The effective electron mass, effective hole mass and mean nearest-neighbour distance of crystals that contain gallium

The table below lists the effective electron mass, effective hole mass and mean nearest-neighbour distance of 12 crystals that contain gallium, all calculated with PBEsol in Quantum ESPRESSO.

```
crystal,structure,electron mass (mₑ),hole mass (mₑ),mean nearest-neighbour distance (Å)
Al2GaBN4,I-42m,0.385,0.6,1.722
GaBiSeO6,P312,0.798,0.6,1.894
AlGa3O6,R3,0.272,1.4,1.909
Y2AlGaO6,R-3,1.784,1.1,1.963
YGaO3,R-3c,0.519,1.3,2.013
Sc2GaN3,P3m1,0.314,3.4,2.022
GaB2P3,Imm2,0.317,0.3,2.025
AlGa6As4P3,R3m,0.151,0.2,2.395
GaInS3,R3c,0.068,0.6,2.416
GaAs,wurtzite,0.028,0.1,2.448
AlGa2Sb3,Imm2,0.029,0.1,2.648
Al4GaSb5,R3m,0.066,0.1,2.657
```

The effective electron mass and the mean nearest-neighbour distance largely run against each other here: a larger effective electron mass usually comes with a smaller mean nearest-neighbour distance. Compare Y2AlGaO6 and Al2GaBN4. Y2AlGaO6 has the larger effective electron mass, 1.784 mₑ against 0.385 mₑ, yet the mean nearest-neighbour distance of Y2AlGaO6, at 1.963 Å, is larger than the 1.722 Å of Al2GaBN4. Al4GaSb5 has the largest mean nearest-neighbour distance in the table, at 2.657 Å, and Al2GaBN4 has the smallest mean nearest-neighbour distance, at 1.722 Å.